Single layers that contain bromine: electron affinity and band gap

This table lists the electron affinity and band gap of 13 single layers that contain bromine. All values were calculated with HSE06 in VASP. Before these calculations, all structures had been relaxed with PBE.

| crystal | electron affinity (eV) | band gap (eV) |
|---|---|---|
| SnBrN | 4.775 | 2.3 |
| Hg2SnBr6 | 4.628 | 2.4 |
| CrBr3 | 4.586 | 3.0 |
| TlBr | 2.169 | 3.8 |
| ZnHgBr4 | 4.406 | 3.2 |
| BiBr3 | 4.145 | 3.8 |
| SrCaCd2Br8 | 3.759 | 4.5 |
| AuBr | 3.027 | 3.2 |
| Pb3Br4Cl2 | 4.011 | 3.8 |
| BiSbBr6 | 4.203 | 3.3 |
| SrCdBr4 | 3.796 | 4.4 |
| ZnCdBr4 | 3.466 | 4.5 |
| LiGaBr4 | 4.585 | 3.3 |

Across the table, a larger band gap tends to go with a smaller electron affinity. BiBr3 and AuBr go against this tendency. BiBr3 has the larger band gap of the two (3.8 eV against 3.2 eV), yet its electron affinity (4.145 eV) is larger than that of AuBr (3.027 eV). The electron affinity ranges from 2.169 eV for TlBr to 4.775 eV for SnBrN.